The table lists 8 oxygen vacancies with their maximum shift of a host atom, maximum gap near the Fermi level and outward shift of the neighbours. Every value comes from my r2SCAN+rVV10 calculations in the unnamed code.

```
crystal,crystal structure,defect,max. shift of a host atom (Å),max. gap near the Fermi level (eV),mean outward shift of neighbours (Å)
LiGaMo2O8,P-1,"O vacancy (site 6 of 8), cell of 23 atoms",0.219,1.790,-0.121
NiO2,P-3m1,"O vacancy, cell of 26 atoms",0.036,0.713,-0.008
MgH2O2,P-3m1,"O vacancy, cell of 44 atoms",0.922,5.328,-0.922
ScZn3AlO6,R3m,"O vacancy (site 2 of 6), cell of 32 atoms",0.265,2.986,-0.215
Zr2N2O,P2_1/m,"O vacancy, cell of 39 atoms",0.486,0.971,-0.056
Mg6NiO8,Fm-3m,"O vacancy (5-fold site), cell of 59 atoms",0.225,0.598,0.070
ZnO,P4_2/mnm,"O vacancy, +3% biaxial strain in the (001) plane, cell of 31 atoms",0.241,1.907,-0.152
BaO2,Pnma,"O vacancy (site 1 of 2), cell of 23 atoms",1.106,3.856,-1.092
```

The maximum gap near the Fermi level ranges from 0.598 eV for the O vacancy in Mg6NiO8 up to 5.328 eV for the O vacancy in MgH2O2. As far as I can see, maximum gap near the Fermi level tends to drop as outward shift of the neighbours rises in this set. I'd point out the O vacancy in MgH2O2 and the O vacancy in BaO2 as a counterexample. The O vacancy in MgH2O2 has an outward shift of the neighbours of -0.922 Å and the O vacancy in BaO2 one of -1.092 Å, while their maximum gaps near the Fermi level are 5.328 eV and 3.856 eV, so the maximum gap near the Fermi level of the O vacancy in MgH2O2 is larger.